## A look at the outward shift of the neighbours and maximum shift of a host atom of indium vacancies

Using MACE and MACE-MPA-0+D3(BJ), I worked out the outward shift of the neighbours and maximum shift of a host atom of 15 indium vacancies. The results are gathered in the table.

| crystal | crystal structure | defect | mean outward shift of neighbours (Å) | max. shift of a host atom (Å) |
|---|---|---|---|---|
| Ga3InSe2S2 | P3m1 | In vacancy, cell of 31 atoms | -0.3 | 1.60 |
| In2TeSe | Pmn2_1 | In vacancy (site 1 of 4), cell of 31 atoms | -0.4 | 1.57 |
| GaIn3Te2Se2 | P3m1 | In vacancy (site 3 of 3), cell of 31 atoms | -0.7 | 1.31 |
| GaIn3Se3S | P3m1 | In vacancy (next to 1 In and 3 Se), cell of 31 atoms | -0.8 | 1.20 |
| GaInTeSe | R3m | In vacancy, +1% biaxial strain in the (0001) plane, cell of 27 atoms | -0.6 | 0.92 |
| Ga3In4As7 | R3m | In vacancy (site 3 of 4), cell of 41 atoms | -0.4 | 0.45 |
| AlInO3 | R32 | In vacancy, cell of 39 atoms | 0.1 | 0.43 |
| GaIn2P3 | P3m1 | In vacancy (site 2 of 2), cell of 23 atoms | -0.3 | 0.33 |
| AlGaIn2O6 | R3 | In vacancy (site 1 of 2), cell of 39 atoms | 0.1 | 0.29 |
| In6SbAsP4 | C222 | In vacancy (next to 4 P), cell of 23 atoms | -0.2 | 0.26 |
| GaInO3 | R3c | In vacancy, cell of 39 atoms | 0.1 | 0.18 |
| AlGaInN3 | Imm2 | In vacancy, cell of 29 atoms | 0.0 | 0.18 |
| ScAl2In3N6 | P3m1 | In vacancy (site 3 of 3), cell of 35 atoms | 0.1 | 0.15 |
| Sc3InN4 | R-3m | In vacancy, cell of 31 atoms | 0.1 | 0.10 |
| MgAlInO4 | Imma | In vacancy, cell of 27 atoms | 0.1 | 0.07 |

The largest maximum shift of a host atom in the table belongs to the In vacancy in Ga3InSe2S2, at 1.60 Å, and the smallest to the In vacancy in MgAlInO4, at 0.07 Å. As a rule of thumb, the outward shift of the neighbours and the maximum shift of a host atom pull in opposite directions here: where the outward shift of the neighbours is larger, the maximum shift of a host atom tends to be smaller. The In vacancy in Ga3InSe2S2 and the In vacancy in GaInTeSe break the pattern. With -0.3 Å, the In vacancy in Ga3InSe2S2 has the larger outward shift of the neighbours (against -0.6 Å for the In vacancy in GaInTeSe), while its maximum shift of a host atom of 1.60 Å is larger than the 0.92 Å of the In vacancy in GaInTeSe. A further case is the In vacancy in AlInO3 compared with the In vacancy in AlGaInN3. Here the In vacancy in AlInO3 has the larger outward shift of the neighbours (0.1 Å, against 0.0 Å for the In vacancy in AlGaInN3), and still its maximum shift of a host atom of 0.43 Å is larger than the 0.18 Å I obtained for the In vacancy in AlGaInN3. Splitting the table in two, I get a mean maximum shift of a host atom of 1.32 Å for the 5 crystals that contain selenium and of 0.24 Å for the rest.